For 14 crystals of space group P6_3mc, the minimum optical phonon frequency and minimum direct gap were calculated with PBE, using VASP. The results are given in the table below. Unlike the other columns, the mean atomic mass comes from the formula alone, not from the calculations.

```
crystal,mean atomic mass (u),min. optical phonon at Γ (cm⁻¹),minimum direct gap (eV)
NaFeN,30.9,53,0.651
CdPbSeS,107.7,12,1.226
TiC,29.9,119,0.488
SiC3,16.0,206,3.409
Cd3Te2Se,111.9,14,0.259
HfSi2C3,45.1,-30,0.976
SrSnS3,60.5,-127,0.249
CdHBrO,52.3,17,1.600
Cd2SeS,84.0,26,0.651
CaHClO,23.1,56,5.277
TiSi2C3,23.3,58,1.142
H4NF,6.2,62,6.198
NbTlC2,80.3,30,0.456
BaIn2SbP,103.9,29,0.471
```

At the upper end of the minimum optical phonon frequency values is SiC3, with 206 cm⁻¹. At the lower end is SrSnS3, with −127 cm⁻¹. In most cases, a higher mean atomic mass goes together with a lower minimum optical phonon frequency. Comparing BaIn2SbP with HfSi2C3 shows an exception. The mean atomic mass of BaIn2SbP is higher (103.9 u against 45.1 u), while its minimum optical phonon frequency is higher (29 cm⁻¹ against −30 cm⁻¹). The same departure from the tendency is seen for Cd3Te2Se relative to SrSnS3. Cd3Te2Se has a higher mean atomic mass, 111.9 u as opposed to 60.5 u. Its minimum optical phonon frequency is nevertheless higher, at 14 cm⁻¹ compared with −127 cm⁻¹ for SrSnS3. Of the crystals in the table, 3 contain sulfur. Their mean minimum optical phonon frequency is −30 cm⁻¹, while the remaining crystals average 56 cm⁻¹. For reading the phonon table: a negative frequency is an imaginary one, and its presence means that this form of the structure is not stable.